## Calculated defect formation energy and gap between filled and empty levels for point defects in crystals that contain oxygen

The table below lists the defect formation energy and gap between filled and empty levels of 18 point defects in crystals that contain oxygen, all calculated with r2SCAN+D3(BJ) in VASP.

\begin{tabular}{lrrrr}
\hline
crystal & crystal structure & defect & defect formation energy (eV) & gap between filled and empty levels (eV) \\
\hline
CdH2O2 & P-3m1 & Li interstitial, cell of 31 atoms & -0.34 & 0.0 \\
BiBrO & P4/nmm & O interstitial, cell of 25 atoms & 0.82 & 2.5 \\
AgNO2 & Imm2 & Ag vacancy, cell of 31 atoms & 0.99 & 0.0 \\
MgSn3O4 & I4mm & Sn-on-Mg antisite, cell of 32 atoms & 2.18 & 1.3 \\
HgO & Pnma & Hg interstitial, cell of 33 atoms & 2.56 & 0.7 \\
Mg2H2O3 & P-3m1 & H vacancy, cell of 27 atoms & 2.79 & 0.7 \\
Al2CdSnO6 & P-3m1 & O vacancy (next to 1 Al), cell of 29 atoms & 2.86 & 0.7 \\
Cu2SO4 & Fddd & O vacancy, cell of 27 atoms & 2.87 & 1.4 \\
As3H5O10 & P-1 & H vacancy (site 1 of 3), cell of 35 atoms & 3.21 & 1.0 \\
BiC2O3 & C2/m & O vacancy (1-fold site), cell of 35 atoms & 3.96 & 1.9 \\
BiClO & P4/nmm & O vacancy, cell of 23 atoms & 4.24 & 2.1 \\
MgSnO2 & Pm & Mg vacancy (site 1 of 3), cell of 23 atoms & 5.50 & 1.2 \\
LiHO & P4/nmm & Li vacancy, cell of 47 atoms & 5.55 & 0.0 \\
Bi2SeO5 & Aem2 & Bi vacancy (site 2 of 3), cell of 31 atoms & 6.55 & 1.0 \\
ZrO2 & CdI2 type & O vacancy, cell of 26 atoms & 7.22 & 0.7 \\
HfO2 & CdI2 type & O vacancy, cell of 26 atoms & 7.41 & 1.1 \\
SnPbO3 & Cmcm & Sn vacancy, cell of 29 atoms & 8.12 & 1.0 \\
Hg2SO4 & P2/c & S vacancy, cell of 27 atoms & 9.10 & 0.9 \\
\hline
\end{tabular}

The highest defect formation energy belongs to the S vacancy in Hg2SO4 (9.10 eV). The lowest defect formation energy belongs to the Li interstitial in CdH2O2 (-0.34 eV). Sorting by gap between filled and empty levels leaves the defect formation energy without a clear pattern.

The defect energies are for neutral defects, with atoms exchanged with the pure elements.